# Calculated outward shift of the neighbours, density of states near the Fermi level and maximum shift of a host atom of antimony vacancies

The outward shift of the neighbours, density of states near the Fermi level and maximum shift of a host atom given here for 10 antimony vacancies are results of PBEsol calculations run in VASP.

```
crystal,crystal structure,defect,mean outward shift of neighbours (Å),DOS within 0.4 eV of the Fermi level (states/eV per atom),max. shift of a host atom (Å)
Cu4SbAs,P4mm,"Sb vacancy, cell of 23 atoms",-0.070,0.32,0.1
SbAs,R3m,"Sb vacancy, cell of 31 atoms",-0.035,0.33,0.1
NiCuSb2,P-3m1,"Sb vacancy, cell of 35 atoms",0.115,0.42,0.2
CrSb2,I4/mcm,"Sb vacancy, cell of 23 atoms",-0.028,0.74,0.2
InPd2Sb,P4/mmm,"Sb vacancy, cell of 31 atoms",0.035,0.40,0.2
Ga2SbAs,R3m,"Sb vacancy (site 1 of 2), cell of 31 atoms",-0.262,0.14,0.5
SrCu2Sb2,P4/nmm,"Sb vacancy (5-fold site), cell of 29 atoms",-0.352,0.29,0.5
CaZn2SbAs,P3m1,"Sb vacancy, cell of 29 atoms",-0.412,0.13,0.5
AlGa4Sb3As2,R3m,"Sb vacancy (next to 1 Al and 3 Ga), cell of 29 atoms",-0.412,0.17,0.7
Ga2InBi2Sb,P3m1,"Sb vacancy, cell of 23 atoms",-0.529,0.31,1.0
```

The highest density of states near the Fermi level in the table belongs to the Sb vacancy in CrSb2, at 0.74 states/eV per atom, and the lowest to the Sb vacancy in CaZn2SbAs, at 0.13 states/eV per atom. The density of states near the Fermi level and the outward shift of the neighbours tend to rise together across the table. The tendency does not hold for the Sb vacancy in Ga2InBi2Sb and the Sb vacancy in Ga2SbAs. Although the Sb vacancy in Ga2InBi2Sb has a higher density of states near the Fermi level, 0.31 states/eV per atom against 0.14 states/eV per atom, its outward shift of the neighbours of -0.529 Å is smaller than the -0.262 Å of the Sb vacancy in Ga2SbAs. Averaged over the 5 crystals that contain arsenic, the density of states near the Fermi level is 0.22 states/eV per atom. The remaining crystals average 0.43 states/eV per atom.